Here we gather the calculated maximum atomic spin moment and density of states near the Fermi level of 11 crystals that contain oxygen. Every value was obtained with PW91 using FLEUR. It should be kept in mind that the geometries come from a prior relaxation with PBE.

```
crystal,structure,max. spin moment of an atom (μB),DOS within 0.2 eV of the Fermi level (states/eV per atom)
Ba2LaIrO6,R-3,1.0,0.38
Ba2RuSnO6,P4/mmm,1.3,0.31
CoO,P4_2/mmc,0.4,1.18
BiFeO3,cubic perovskite,2.6,0.54
BaVO3,cubic perovskite,0.3,0.37
VO2,rutile,0.9,0.51
TiFeO3,Cmcm,3.6,0.40
SrRuO3,cubic perovskite,1.2,0.44
VO2,P4_2/mnm,0.9,0.52
CaRuO3,cubic perovskite,1.2,0.42
BaRuO3,cubic perovskite,1.2,0.47
```

The density of states near the Fermi level does not appear to follow the maximum atomic spin moment in any clear way for these crystals.